### The ionisation energy, surface energy, minimum direct gap and electron affinity of films with (11-20) faces

We computed the ionisation energy, surface energy, minimum direct gap and electron affinity of 13 films with (11-20) faces at the r2SCAN level in VASP 6.6.1, and the table gathers the values.

| crystal | crystal structure | film | ionisation energy (eV) | surface energy (J/m²) | minimum direct gap (eV) | electron affinity (eV) |
|---|---|---|---|---|---|---|
| CaClF(11-20) | P6_3/mmc | 3.9 Å | 8.39 | 0.44 | 6.176 | 2.2 |
| Al3GaO6(11-20) | R-3 | 9.8 Å | 8.08 | 1.74 | 4.104 | 4.0 |
| NaNbO3(11-20) | R3c | 11.0 Å | 6.79 | 1.02 | 3.045 | 3.8 |
| AlInO3(11-20) | R3m | 6.5 Å | 6.72 | 1.44 | 2.194 | 4.5 |
| Cd2TeSe(11-20) | P3m1 | 4.4 Å | 5.97 | 0.23 | 2.581 | 3.4 |
| CdHgTeS(11-20) | P3m1 | 4.4 Å | 5.82 | 0.14 | 2.139 | 3.7 |
| Zn2TeSe(11-20) | R3m | 6.2 Å | 5.67 | 0.35 | 2.243 | 3.6 |
| Li2HCl(11-20) | R-3m | 11.6 Å | 5.65 | 0.31 | 4.355 | 1.4 |
| AlAs(11-20) | wurtzite | 18.0 Å | 5.58 | 0.79 | 1.998 | 3.7 |
| HgCdTe2(11-20) | P3m1 | 6.9 Å | 5.52 | 0.19 | 1.721 | 3.8 |
| GaInAs2(11-20) | P3m1 | 10.4 Å | 5.25 | 0.49 | 1.272 | 4.0 |
| Ga3In2SbAs4(11-20) | R3m | 6.3 Å | 5.13 | 0.60 | 0.795 | 4.5 |
| NaCoO2(11-20) | R-3m | 10.1 Å | 3.67 | 2.06 | 0.515 | 3.2 |

Crystals with a larger minimum direct gap mostly show a higher ionisation energy too, although not every pair need follow this. Compare Li2HCl(11-20) and AlInO3(11-20). Li2HCl(11-20) has the larger minimum direct gap, 4.355 eV against 2.194 eV, yet the ionisation energy of Li2HCl(11-20), at 5.65 eV, is lower than the 6.72 eV of AlInO3(11-20). The minimum direct gap ranges from 0.515 eV for NaCoO2(11-20) to 6.176 eV for CaClF(11-20). Splitting the table, we find a mean minimum direct gap of 1.355 eV for the 3 crystals that contain arsenic and of 2.907 eV for all others.